### Crystals that contain oxygen: calculated formation energy, band gap, density and volume per atom

Calculations with PBEsol in GPAW have given us the formation energy, band gap, density and volume per atom of 11 crystals that contain oxygen, which are set out in the table below.

| crystal | formation energy (eV/atom) | band gap (eV) | density (g/cm³) | volume per atom (Å³) |
|---|---|---|---|---|
| BaSrZr2O6 (P4/mmm) | -3.36 | 3.19 | 5.84 | 14.31 |
| BaSrZrHfO6 (F-43m) | -3.37 | 3.38 | 6.87 | 14.27 |
| NbFeSn2O6 (P4/mmm) | -1.67 | 0.00 | 6.64 | 12.05 |
| BiSbO4 (P2_1/c) | -1.33 | 1.52 | 7.45 | 14.67 |
| HfTi2SiO8 (C2/m) | -3.04 | 1.81 | 5.83 | 10.22 |
| Ba2SrZr3O9 (Cmmm) | -3.37 | 3.16 | 5.99 | 14.41 |
| HfTi3O8 (Pm) | -3.11 | 2.95 | 3.56 | 17.49 |
| RbCuO (I4/mmm) | -0.93 | 1.15 | 4.27 | 21.39 |
| CoSnO3 (R-3) | -1.21 | 0.00 | 6.68 | 11.21 |
| IrWMoO9 (P4mm) | -1.53 | 0.00 | 6.36 | 13.41 |
| HfRuPb2O6 (I4mm) | -1.78 | 0.00 | 10.05 | 13.05 |

The table suggests that a higher formation energy goes, more often than not, with a smaller band gap. The comparison between BiSbO4 and HfRuPb2O6 runs the other way. Although the formation energy of BiSbO4 is higher, at -1.33 eV/atom against -1.78 eV/atom, its band gap is larger, at 1.52 eV against 0.00 eV.

These results leave open whether every one of the crystals can be produced, since some of them exist only as calculated structures.